Below are the c-axis product of resistivity and mean free path, basal-plane Drude plasma energy and bulk modulus of 8 crystals of space group P6_3/mmc. All values were calculated with PBEsol using the unnamed code.

| crystal | c-axis product of resistivity and mean free path (×10⁻¹⁶ Ω m²) | basal-plane Drude plasma energy (eV) | bulk modulus (GPa) |
|---|---|---|---|
| SrIrAs | 54.09 | 5.938 | 90 |
| Sc2Ge | 5.58 | 2.558 | 87 |
| Cd | 9.59 | 8.201 | 58 |
| Ti2Zn | 5.75 | 2.955 | 122 |
| LiGaSb | 10.83 | 4.024 | 47 |
| Al2Re | 32.10 | 4.107 | 138 |
| LaSiGe | 12.42 | 6.487 | 75 |
| CdCuSi | 6.27 | 7.840 | 90 |

Put side by side, the bulk modulus and basal-plane Drude plasma energy values show no clear pattern. None of the other crystals reaches the bulk modulus of Al2Re, which is 138 GPa, and none goes below that of LiGaSb, which is 47 GPa.